Below are electron affinity, band gap and ionisation energy of 11 films that contain silicon. All values were calculated in Quantum ESPRESSO with PBE.

| crystal | crystal structure | film | electron affinity (eV) | band gap (eV) | ionisation energy (eV) |
|---|---|---|---|---|---|
| Mg6SiGe2(100) | Immm | 4.5 Å | 3.40 | 0.363 | 3.764 |
| Si2GeC(100) | Pmn2_1 | 8.6 Å | 4.35 | 0.396 | 4.744 |
| Si5Ge2C(100) | I-4 | 10.5 Å | 4.39 | 0.440 | 4.829 |
| SiSn(11-20) | R-3m | 6.4 Å, H-capped | 3.61 | 1.205 | 4.820 |
| Si2Ge(001) | C2/m | 10.1 Å, H-capped | 3.64 | 1.278 | 4.920 |
| SnSiO4(100) | Pmn2_1 | 6.0 Å | 6.21 | 1.286 | 7.497 |
| Si3Sn(11-20) | P3m1 | 6.1 Å, H-capped | 3.15 | 1.980 | 5.129 |
| SiC(10-10) | P6_3mc | 8.1 Å, H-capped | 2.28 | 2.763 | 5.038 |
| ZrSiO4(001) | I4_1/a | 5.3 Å | 3.30 | 4.044 | 7.341 |
| HfSiO4(110) | F-43m | 5.9 Å | 3.15 | 4.553 | 7.705 |
| SiO2(100) | – | 13 Å, O at the surface | 3.96 | 4.603 | 8.559 |

The band gap is largest for SiO2(100) (4.603 eV) and smallest for Mg6SiGe2(100) (0.363 eV). Crystals with a higher ionisation energy mostly have a larger band gap. SnSiO4(100) is an exception: its ionisation energy is higher than that of SiC(10-10) (7.497 eV against 5.038 eV), yet its band gap is smaller (1.286 eV against 2.763 eV). Averaged over the 4 crystals that contain oxygen, the band gap is 3.621 eV. Over the others it is 1.204 eV.